# Calculated minimum direct gap, maximum zone-centre phonon frequency without LO shift and lattice thermal conductivity at 300 K for crystals of space group P3m1 that contain arsenic

8 crystals of space group P3m1 that contain arsenic. Columns: minimum direct gap, maximum zone-centre phonon frequency without LO shift and lattice thermal conductivity at 300 K. Values calculated with r2SCAN, run in the unnamed code. The mean atomic mass needs no calculation and is given from the formula.

```
crystal,mean atomic mass (u),minimum direct gap (eV),"max. phonon at Γ, no LO shift (cm⁻¹)",lattice thermal conductivity at 300 K (W/(m K))
Al3SbAsP,51.4,1.14,422.71,35
AlIn3As4,83.9,0.55,353.28,19
AlGaInAs3,72.7,0.64,365.48,21
Ga3InAs2P2,67.0,0.56,367.18,19
Ga6As5P,68.7,1.05,366.13,32
AlGa5As2P4,54.1,1.32,462.36,28
GaB2SbAs2,60.5,0.54,658.50,51
Ga5InAs6,76.1,0.47,278.10,21
```

- Crystals with a higher mean atomic mass mostly have a lower maximum zone-centre phonon frequency without LO shift.
- GaB2SbAs2 vs Al3SbAsP: the mean atomic mass of GaB2SbAs2 is higher (60.5 u vs 51.4 u), its maximum zone-centre phonon frequency without LO shift higher (658.50 cm⁻¹ vs 422.71 cm⁻¹). Contrary to the trend.
- Averaged over the 4 crystals that contain indium, the maximum zone-centre phonon frequency without LO shift is 341.01 cm⁻¹. Over the rest it is 477.43 cm⁻¹.